Crystals of space group I-4m2 that contain nitrogen compared by minimum optical phonon frequency, elastic constant C44, longitudinal speed of sound and bulk modulus

Here we have 10 crystals of space group I-4m2 that contain nitrogen. For each one, the minimum optical phonon frequency, elastic constant C44, longitudinal speed of sound and bulk modulus were calculated with r2SCAN in the unnamed plane-wave code.

```
crystal    min. optical phonon at Γ (cm⁻¹)  C44 (GPa)  longitudinal speed of sound (km/s)  bulk modulus (GPa)
HfTi2TaN4                            136.3        140                                 7.3                 302
ZrHf2TaN4                             86.5        113                                 6.4                 293
Ta2Mo2CN                             147.1        135                                 6.2                 284
ZrHf2NbN4                             86.4        114                                 6.8                 283
Zr2HfNbN4                            116.2        116                                 7.3                 280
ZrHfTi2N4                            121.3        145                                 7.9                 275
ZrHf2TiN4                            111.2        139                                 7.0                 274
Zr2HfTiN4                            131.4        136                                 7.6                 271
Ti2Mo2CN                             112.3         76                                 6.6                 195
Zr2Mo2CN                             114.7         72                                 6.0                 176
```

In the table, ZrHfTi2N4 has the highest elastic constant C44. That value is 145 GPa. At the other end sits Zr2Mo2CN, with 72 GPa. Now compare the longitudinal speed of sound with the elastic constant C44. Crystals whose longitudinal speed of sound is higher mostly have a higher elastic constant C44 too. This is a tendency, not a strict rule. Compare ZrHf2NbN4 with Ta2Mo2CN. The longitudinal speed of sound is 6.8 km/s for ZrHf2NbN4 and 6.2 km/s for Ta2Mo2CN. The elastic constant C44 is 114 GPa for ZrHf2NbN4 and 135 GPa for Ta2Mo2CN. So here the trend breaks, since the elastic constant C44 of ZrHf2NbN4 is lower.